The table lists the formation energy and volume per atom of 10 crystals that contain arsenic. All values come from calculations with PBE in Quantum ESPRESSO.

```
crystal                formation energy (eV/atom)  volume per atom (Å³)
Li2MnFeAs2O8 (Pmc2_1)                       -1.44                11.821
LiTlSnAs2 (P-4m2)                           -0.16                29.944
Zn2As2O7 (C2/m)                             -1.21                12.557
ScRh6AsP3 (P-6)                             -0.81                14.715
Al4SbAs2P (Cm)                              -0.41                24.345
In2BAs3 (P3m1)                               0.16                24.280
Ga4In2Sb3As2P (Pm)                          -0.19                28.161
AlIn4As3P2 (R3m)                            -0.27                27.034
Cu2AuAsS4 (P-42m)                           -0.08                20.230
LaFe4As12 (Im-3)                            -0.38                17.266
```

Crystals with a higher formation energy tend to have a larger volume per atom as well, though not in every case. Compared with Ga4In2Sb3As2P, In2BAs3 has a higher formation energy (0.16 eV/atom against -0.19 eV/atom) and still a volume per atom that is smaller (24.280 Å³ against 28.161 Å³). The tendency fails for Cu2AuAsS4 and AlIn4As3P2 too. Here Cu2AuAsS4 has the higher formation energy, -0.08 eV/atom against -0.27 eV/atom, but its volume per atom (20.230 Å³) is smaller than that of AlIn4As3P2 (27.034 Å³). A mean formation energy of -0.10 eV/atom holds for the 3 crystals that contain indium, against -0.64 eV/atom for the rest. Of all entries, In2BAs3 has the highest formation energy (0.16 eV/atom) and Li2MnFeAs2O8 the lowest formation energy (-1.44 eV/atom).